### Change in volume per atom and distance to the site's neighbours for a set of point defects in crystals that contain sulfur

The following table covers 7 point defects in crystals that contain sulfur. The change in volume per atom and distance to the site's neighbours given there were calculated in SIESTA with PW91.

| crystal | crystal structure | defect | change in volume (%) | mean distance to neighbours (Å) |
|---|---|---|---|---|
| Zn2HgS3 | P6_3mc | Al-doped, cell of 36 atoms | −0.5 | 2.3087 |
| ZnS | Imm2 | 12.5% P, +0.75% biaxial strain in the (110) plane | 0.4 | 2.3245 |
| MgZn2Cd3S6 | P3m1 | In-doped, cell of 36 atoms | 1.1 | 2.6063 |
| CdZnS2 | P3m1 | Al-doped, cell of 36 atoms | 1.4 | 2.3801 |
| Zn2SeS | Pmn2_1 | 25% As | 1.8 | 2.4467 |
| Ni3S4 | Fd-3m | 16.7% Ga | 4.3 | 2.4259 |
| LiCo2S2O2 | Cm | 25% P | 8.1 | 2.2691 |

Of the crystals in the table, In-doped MgZn2Cd3S6 has the largest distance to the site's neighbours, at 2.6063 Å, and LiCo2S2O2 with 25% P has the smallest distance to the site's neighbours, at 2.2691 Å. As far as this table shows, the distance to the site's neighbours gives no clear indication of the change in volume per atom.